This exercise uses calculated data for 13 films that contain gold. The table gives surface energy, density of states near the Fermi level and mean nearest-neighbour distance, obtained with PBEsol in GPAW.

```
crystal	crystal structure	film	surface energy (J/m²)	DOS within 0.2 eV of the Fermi level (states/eV per atom)	mean nearest-neighbour distance (Å)
AlAuTe2(11-20)	R3m	6.7 Å	0.19	0.285	2.61
AuSn2(001)	I4/mmm	19.4 Å	0.36	0.384	2.98
AuGe2(311)	fluorite	5.6 Å	0.74	0.389	2.57
YAuPb(110)	half-Heusler	14.3 Å	1.22	0.390	2.88
Mn2Au5(100)	C2/m	9.0 Å	1.48	0.440	2.73
Al2Au(111)	antifluorite	13.9 Å	1.20	0.443	2.58
CdAu(11-20)	WC type	7.6 Å	0.90	0.449	2.82
Al4CuAu(100)	I422	6.1 Å	1.25	0.463	2.50
Li2Mg3Au(10-10)	P-3m1	4.0 Å	0.82	0.470	2.79
CuAu3Sn4(100)	C2/m	10.8 Å	1.02	0.483	2.65
LaAl3Au(100)	I4mm	6.5 Å	1.39	0.609	2.70
TiAu4(110)	I4/m	9.1 Å	1.48	0.756	2.77
LuAuSn(110)	half-Heusler	7.0 Å	1.41	0.944	2.82
```

Compare any two crystals in the table. In most cases, the one with the higher surface energy also has the higher density of states near the Fermi level. An example against the trend is Mn2Au5(100) compared with CuAu3Sn4(100). With 1.48 J/m² against 1.02 J/m², Mn2Au5(100) has the higher surface energy. Its density of states near the Fermi level, however, is lower: 0.440 states/eV per atom against 0.483 states/eV per atom. Two crystals can match in the surface energy and still differ in the density of states near the Fermi level. For LaAl3Au(100) and LuAuSn(110) the surface energies are 1.39 J/m² and 1.41 J/m². The densities of states near the Fermi level are 0.609 states/eV per atom and 0.944 states/eV per atom.